Calculated work function and density of states near the Fermi level of films with (100) faces that contain silicon

The table lists the work function and density of states near the Fermi level of 14 films with (100) faces that contain silicon. All values were calculated with optB86b-vdW in VASP. All structures were first relaxed with PBE. The calculations here used those structures.

```
crystal          crystal structure                    film  work function (eV)  DOS within 0.2 eV of the Fermi level (states/eV per atom)
CuIr3Si2(100)                    –  8 Å, Cu at the surface                5.09                                                      0.645
TiTaSi2Ge2(100)                 C2                   8.6 Å                4.51                                                      0.567
HfTiSi2Ge2(100)                 C2                   8.8 Å                4.31                                                      0.513
IrSi(100)                        –  8 Å, Si at the surface                5.17                                                      0.647
W2MoSi6(100)                  C2/m                  17.8 Å                4.91                                                      0.258
AlIr3Si2(100)                    –  8 Å, Al at the surface                4.67                                                      0.600
VWSi4(100)                    C2/m                  15.7 Å                4.47                                                      0.578
HfCo2Si2(100)               I4/mmm                   5.6 Å                4.70                                                      1.085
WMoSi2Ge2(100)                   –  8 Å, Ge at the surface                4.60                                                      0.573
Al2WMoSi2(100)                   –  8 Å, Al at the surface                3.45                                                      0.762
CoPtSiGe(100)                 P2_1                   9.6 Å                4.82                                                      0.554
WSiGe(100)                    I4mm                   8.2 Å                5.01                                                      0.560
WMoSi2As2(100)                   –  8 Å, As at the surface                4.94                                                      0.745
WMoSi4(100)                      –  8 Å, Si at the surface                4.65                                                      0.544
```

In this set, the work function does not follow the density of states near the Fermi level in any clear way. The smallest work function belongs to Al2WMoSi2(100) (3.45 eV). The largest belongs to IrSi(100) (5.17 eV). We can split the table in two. The 3 crystals that contain iridium average 4.98 eV in work function. The others average 4.58 eV.